## Calculated density, longitudinal speed of sound and Young's modulus of crystals that contain strontium

The table below lists the density, longitudinal speed of sound and Young's modulus of 17 crystals that contain strontium, all calculated with PET-OMAD-S in UPET.

```
crystal             density (g/cm³)  longitudinal speed of sound (km/s)  Young's modulus (GPa)
Sr2CaV2O7 (Amm2)              5.039                                 7.3                 210.70
Ba2SrAl3Ge3H3 (R3)            4.572                                 4.6                  84.79
SrI2 (fluorite)               4.596                                 2.7                  21.59
SrTiGa2Pt2 (Imm2)             9.672                                 3.9                  96.98
Sr2Si (Pnma)                  3.526                                 4.0                  51.55
Sr2BrN (R-3m)                 4.706                                 4.3                  72.46
SrHg2As2 (P-3m1)              8.378                                 3.0                  48.76
Sr3Ga3Si2GeH3 (R3)            4.589                                 4.7                  88.51
Sr2HN (R-3m)                  4.130                                 5.1                 104.95
Sr4H4BrCl3 (I4mm)             3.875                                 4.3                  60.66
SrO (rock salt)               5.115                                 5.6                 138.38
SrCa7 (P-6m2)                 1.824                                 3.9                  20.25
Sr3PbSe4 (Pm-3m)              5.538                                 3.7                  63.60
SrCd2P2 (P-3m1)               5.378                                 4.5                  88.80
BaSrMg4Sb4 (C2/m)             4.391                                 4.0                  59.69
SrNiF6 (R-3m)                 4.478                                 4.5                  65.25
BaSr3S4 (Pm-3m)               3.902                                 4.8                  74.09
```

For the Young's modulus, the extremes are Sr2CaV2O7 (210.70 GPa) and SrCa7 (20.25 GPa), the former being the highest and the latter the lowest. The Young's modulus and the longitudinal speed of sound tend to rise together: a higher Young's modulus mostly goes with a higher longitudinal speed of sound. One case running against this is SrTiGa2Pt2, whose Young's modulus (96.98 GPa) exceeds that of SrNiF6 (65.25 GPa) while its longitudinal speed of sound (3.9 km/s) is lower than that of SrNiF6 (4.5 km/s).